Calculations with PBE in GPAW give the band gaps shown here. The set holds 14 crystals that contain potassium. Before these calculations, the crystal structures had been relaxed with another method, r2SCAN. The calculations do not give the mean atomic mass. It follows directly from the formula.

| crystal | structure | band gap (eV) | mean atomic mass (u) |
|---|---|---|---|
| K2SnI4BrCl | I4mm | 0.54 | 91.10 |
| KCdSb | P4/nmm | 0.00 | 91.09 |
| KSn2AsBr2 | P-6m2 | 0.00 | 85.21 |
| KInTeS | Pmm2 | 0.00 | 78.39 |
| K3AuO | Pm-3m | 0.53 | 66.05 |
| KScTeS | Pmm2 | 1.19 | 60.93 |
| KAlTeS | Pmm2 | 0.00 | 56.44 |
| KScHf2O6 | Amm2 | 3.45 | 53.70 |
| K3Ta2NbB2O12 | Amm2 | 2.46 | 39.29 |
| KCl | CsCl type | 4.89 | 37.27 |
| K2TeOF4 | Cmcm | 4.91 | 37.22 |
| K2LiVS4 | Fddd | 1.55 | 33.04 |
| K3Nb3B2O12 | P-62m | 2.14 | 30.48 |
| KScTi2O6 | Amm2 | 2.44 | 27.58 |

A mean band gap of 2.66 eV holds for the 6 crystals that contain oxygen. The remaining crystals average 1.02 eV. Band gap and mean atomic mass tend to move in opposite directions. Where the band gap is larger, the mean atomic mass is mostly lower. KScHf2O6 goes against this. Its band gap is larger than that of K2LiVS4, 3.45 eV against 1.55 eV. Yet its mean atomic mass is higher: 53.70 u against 33.04 u. Look also at K2SnI4BrCl and KAlTeS. With 0.54 eV, K2SnI4BrCl has the larger band gap of the two, while KAlTeS has 0.00 eV. In mean atomic mass, though, K2SnI4BrCl comes out higher, with 91.10 u against 56.44 u for KAlTeS. Measured band gaps are usually larger than those calculated with PBE.